Crystals that contain titanium: computed elastic constant C12, Young's modulus and transverse speed of sound

Each row is one of 14 crystals that contain titanium. The columns hold the elastic constant C12, Young's modulus and transverse speed of sound. We calculated them in MACE 0.3.16 with MACE-MPA-0.

| crystal | C12 (GPa) | Young's modulus (GPa) | transverse speed of sound (km/s) |
|---|---|---|---|
| Hf2TiC2N (I4mm) | 164 | 469.0 | 4.262 |
| TiRuMo2N4 (P3m1) | 206 | 383.1 | 4.198 |
| Ti2CrN3 (P-3m1) | 164 | 335.1 | 4.780 |
| Ti2Nb2VN5 (R3m) | 167 | 330.1 | 4.341 |
| Ti3V3Al2C4 (P3m1) | 122 | 314.9 | 5.208 |
| Sr2TiSnO6 (Fm-3m) | 87 | 230.7 | 4.063 |
| TiMo3 (R-3m) | 192 | 229.0 | 3.112 |
| TiCo2W (P4/mmm) | 139 | 224.8 | 2.754 |
| TiNb2Co7Mo3 (R3m) | 133 | 203.0 | 2.907 |
| ZrTiGe (P-62m) | 97 | 199.1 | 3.477 |
| Mg2TiSnO6 (R3) | 124 | 194.1 | 4.042 |
| LiTiO2 (R-3m) | 80 | 143.3 | 3.810 |
| TiAlCoAg (P4mm) | 88 | 139.8 | 2.787 |
| TiCd2SnO6 (R3) | 126 | 107.5 | 2.504 |

- Compare the Young's modulus with the transverse speed of sound. On the whole, a higher Young's modulus comes with a higher transverse speed of sound.
- Compare TiCo2W with LiTiO2. The Young's modulus is 224.8 GPa for TiCo2W and 143.3 GPa for LiTiO2. By the tendency, you would expect the opposite of what we find: the transverse speed of sound of TiCo2W is lower, 2.754 km/s against 3.810 km/s.
- Compare Hf2TiC2N with Ti3V3Al2C4 as well. For Hf2TiC2N, the Young's modulus is higher: 469.0 GPa against 314.9 GPa. The transverse speed of sound of Hf2TiC2N is lower all the same, with 4.262 km/s against 5.208 km/s.